# Effective hole mass, elastic constant C11 and electronic permittivity for a set of crystals that contain arsenic

Calculated effective hole mass, elastic constant C11 and electronic permittivity are tabulated for 9 crystals that contain arsenic. Calculations were done with PBE in VASP.

<table>
<tr><th>crystal</th><th>structure</th><th>hole mass (mₑ)</th><th>C11 (GPa)</th><th>electronic relative permittivity</th></tr>
<tr><td>LiBeAs</td><td>P6_3/mmc</td><td>0.37</td><td>183</td><td>11.051</td></tr>
<tr><td>Al3As2P</td><td>I-4m2</td><td>0.27</td><td>137</td><td>9.064</td></tr>
<tr><td>Al2GaAs2P</td><td>I-4m2</td><td>0.21</td><td>136</td><td>10.289</td></tr>
<tr><td>Al7As5P2</td><td>R3m</td><td>0.27</td><td>135</td><td>9.103</td></tr>
<tr><td>AlAs</td><td>wurtzite</td><td>0.27</td><td>123</td><td>9.477</td></tr>
<tr><td>Al4AsP3</td><td>P-43m</td><td>0.31</td><td>120</td><td>8.456</td></tr>
<tr><td>NaAsF4</td><td>R-3m</td><td>3.62</td><td>94</td><td>3.107</td></tr>
<tr><td>Ca6AsPCl6</td><td>P4/mmm</td><td>0.44</td><td>89</td><td>4.425</td></tr>
<tr><td>Y2Mg3As4</td><td>P-43m</td><td>0.49</td><td>77</td><td>8.165</td></tr>
</table>

At 183 GPa, the elastic constant C11 of LiBeAs is the highest in the table. The lowest is that of Y2Mg3As4, at 77 GPa. A tendency is seen: as the electronic permittivity rises, the elastic constant C11 mostly rises with it. Against this trend, the elastic constant C11 of AlAs (123 GPa) is lower than that of Al3As2P (137 GPa), even though the electronic permittivity of AlAs (9.477) is higher than that of Al3As2P (9.064).